### Computed values of volume per atom and bulk modulus, crystals of space group C2/m that contain carbon

The table below lists 9 crystals of space group C2/m that contain carbon with their volume per atom and bulk modulus. All values were calculated with SevenNet-0 in SevenNet.

| crystal | volume per atom (Å³) | bulk modulus (GPa) |
|---|---|---|
| Zr4Hf2C3N3 | 12.547 | 240.8 |
| Zr6CN5 | 12.446 | 242.2 |
| Hf6TaNbC8 | 12.228 | 264.6 |
| Hf4CN3 | 11.886 | 254.6 |
| ZrTaAlC3 | 11.526 | 235.3 |
| ZrHfW2C4 | 11.514 | 310.8 |
| TaNbC2 | 11.346 | 303.4 |
| TiTa4WC6 | 10.959 | 312.2 |
| HfTi2WC4 | 10.827 | 266.8 |

Crystals with a higher bulk modulus mostly have a smaller volume per atom. Zr6CN5 and ZrTaAlC3 go against this tendency. With a bulk modulus of 242.2 GPa, Zr6CN5 is above ZrTaAlC3 (235.3 GPa), while the volume per atom of Zr6CN5, 12.446 Å³, is larger than that of ZrTaAlC3, 11.526 Å³. Averaged over the 3 crystals that contain tungsten, the bulk modulus is 296.6 GPa. For the remaining crystals the mean is 256.8 GPa.